## Computed volume per atom, shear modulus and bulk modulus for crystals that contain oxygen

Below are 10 crystals that contain oxygen. The columns give their volume per atom, shear modulus and bulk modulus. These values come from SevenNet-l3i5+D3(BJ) calculations in SevenNet 0.13.0.

| crystal | structure | volume per atom (Å³) | shear modulus (GPa) | bulk modulus (GPa) |
|---|---|---|---|---|
| BaSrSn2O4 | P2_1 | 18.660 | 21.4 | 44 |
| GaInCu2O4 | P-3m1 | 12.447 | 44.2 | 148 |
| AlInCu2O4 | C2/m | 11.898 | 52.1 | 157 |
| Ca4Hf3SnO12 | P-1 | 12.659 | 88.0 | 160 |
| LuScO3 | R3m | 13.062 | 60.8 | 162 |
| Y2AlGa3In2O12 | R3 | 11.592 | 68.3 | 172 |
| Cd4SiGeO8 | P2/m | 11.444 | 54.6 | 173 |
| ScAlO3 | R3c | 9.832 | 98.9 | 194 |
| ZrHfSiGeO8 | Pm | 10.730 | 107.9 | 227 |
| Si3GeO8 | P2/m | 8.256 | 173.8 | 270 |

The volume per atom mostly falls as the bulk modulus grows. A few crystals may break this pattern. Compare LuScO3 with GaInCu2O4. The bulk modulus is higher for LuScO3, at 162 GPa against 148 GPa. The volume per atom of LuScO3, 13.062 Å³, is nevertheless larger than that of GaInCu2O4, 12.447 Å³. Calculations of this kind do not show whether all of these crystals can be made. Some exist only on paper.